### Minimum direct gap and electron affinity of films that contain zinc from calculation

We calculate the minimum direct gap and electron affinity of 10 films that contain zinc with PBE+D3(BJ), using CP2K, and collect the results in the table below. The structures come from an earlier relaxation with PBEsol, not with the method used here.

```json
[
  {"crystal": "Mg3ZnO4(110)", "crystal structure": "P4/mmm", "film": "10.6 Å", "minimum direct gap (eV)": 2.898, "electron affinity (eV)": 2.4},
  {"crystal": "MgZnO2(11-20)", "crystal structure": "R3m", "film": "9.7 Å", "minimum direct gap (eV)": 1.979, "electron affinity (eV)": 3.7},
  {"crystal": "MgZn2O3(11-20)", "crystal structure": "P3m1", "film": "4.8 Å", "minimum direct gap (eV)": 1.976, "electron affinity (eV)": 3.7},
  {"crystal": "ZnCd3HgTe5(010)", "crystal structure": "Cm", "film": "4.5 Å", "minimum direct gap (eV)": 1.912, "electron affinity (eV)": 3.3},
  {"crystal": "MgZn3O4(010)", "crystal structure": "Cm", "film": "8.1 Å", "minimum direct gap (eV)": 1.744, "electron affinity (eV)": 4.2},
  {"crystal": "Zn2SeS(010)", "crystal structure": "Pmc2_1", "film": "20.2 Å", "minimum direct gap (eV)": 1.716, "electron affinity (eV)": 3.9},
  {"crystal": "Mg3Zn2O5(001)", "crystal structure": "Immm", "film": "22.5 Å", "minimum direct gap (eV)": 1.404, "electron affinity (eV)": 2.9},
  {"crystal": "ZnO(10-10)", "crystal structure": "wurtzite", "film": "5.6 Å", "minimum direct gap (eV)": 1.352, "electron affinity (eV)": 4.5},
  {"crystal": "HgZnTe2(11-20)", "crystal structure": "R3m", "film": "6.7 Å", "minimum direct gap (eV)": 1.124, "electron affinity (eV)": 3.9},
  {"crystal": "Zn3CdO4(11-20)", "crystal structure": "P3m1", "film": "8.2 Å", "minimum direct gap (eV)": 1.019, "electron affinity (eV)": 4.9}
]
```

The minimum direct gap is largest for Mg3ZnO4(110), at 2.898 eV, and smallest for Zn3CdO4(11-20), at 1.019 eV. In general, a larger minimum direct gap goes with a smaller electron affinity in this table.

MgZnO2(11-20) and Mg3Zn2O5(001) go against the tendency. The minimum direct gap of MgZnO2(11-20) is larger (1.979 eV, compared with 1.404 eV), and still its electron affinity is larger: 3.7 eV compared with 2.9 eV. If you average the minimum direct gap over the 5 crystals that contain magnesium, you get 2.000 eV. For the remaining crystals you get 1.425 eV.